### Films that contain niobium: mean nearest-neighbour distance and surface energy

This file covers 10 films that contain niobium. Their mean nearest-neighbour distance and surface energy are results of calculations with PBEsol in the unnamed code, not measured values.

```
crystal           crystal structure    film  mean nearest-neighbour distance (Å)  surface energy (J/m²)
HfTa2NbC4(010)                 C2/m   4.8 Å                                2.162                  3.790
NbP(110)                     I4_1md   5.9 Å                                2.452                  2.487
NbO(110)                      Pm-3m  13.8 Å                                2.068                  2.425
Nb2SbC(11-20)              P6_3/mmc   5.0 Å                                2.292                  2.061
Nb4Sn3(101)                  I4/mmm   7.0 Å                                2.742                  1.895
NbCo6Ge6(10-11)              P6/mmm   7.5 Å                                2.380                  1.804
Ti3Nb3Bi2(10-10)                R32   8.7 Å                                2.694                  1.625
Nb3S4(0001)                  P6_3/m   6.7 Å                                2.384                  1.200
NbWO4(010)                     Cmmm  14.1 Å                                1.959                  1.186
TaNbSe8(110)                   P422  16.7 Å                                2.503                  0.182
```

HfTa2NbC4(010) shows the highest surface energy in the set, 3.790 J/m², while TaNbSe8(110) shows the lowest, 0.182 J/m². The mean nearest-neighbour distance does not follow the surface energy in any evident way within this set.